For 6 crystals that contain thallium, I give the electronic permittivity and band gap below. These are calculated values, obtained with PBE as implemented in VASP.

| crystal | electronic relative permittivity | band gap (eV) |
|---|---|---|
| TlI (rock salt) | 5.505 | 2.22 |
| SrLaTlWO6 (F-43m) | 5.375 | 2.27 |
| Tl2SnCl6 (Fm-3m) | 3.513 | 2.46 |
| TlCl (Cmcm) | 4.306 | 2.64 |
| KTlCl2 (P4/mmm) | 3.239 | 2.88 |
| NaTiTlF6 (F-43m) | 2.435 | 3.75 |

On the whole, a higher electronic permittivity mostly comes with a smaller band gap here. Compare TlCl with Tl2SnCl6: TlCl has the higher electronic permittivity (4.306 versus 3.513), but a band gap (2.64 eV) that is larger than that of Tl2SnCl6 (2.46 eV).